# Calculated effective hole masses for crystals that contain aluminium

The table below lists the effective hole masses of 9 crystals that contain aluminium, calculated with LDA in GPAW 26.7.0. The crystal structures had been relaxed beforehand with PBEsol, a different method from the one used here. No calculation is needed for the mean atomic mass, which is fixed by the formula of each crystal.

```
crystal,structure,hole mass (mₑ),mean atomic mass (u)
Al3InO6,Cm,2.183,29
ScAlN2,P-4m2,1.846,25
Al3BiO6,Cm,1.653,39
ScAlO3,R3c,1.096,24
YAlO3,cubic perovskite,0.727,33
GaAlN2,P-4m2,0.520,31
Al2AsP,F-43m,0.274,40
Al3As2P,Imm2,0.265,44
Al5GaAs6,Pmm2,0.199,55
```

Where a crystal has a larger effective hole mass than another, its mean atomic mass is in most cases lower. An exception is found for Al3InO6 and ScAlO3: Al3InO6 has the larger effective hole mass of the two (2.183 mₑ against 1.096 mₑ), yet its mean atomic mass is higher (29 u against 24 u). Of all entries, Al3InO6 has the largest effective hole mass, at 2.183 mₑ, while Al5GaAs6 has the smallest effective hole mass, at 0.199 mₑ. A mean effective hole mass of 0.246 mₑ is obtained for the 3 crystals that contain arsenic, compared with 1.337 mₑ for the others.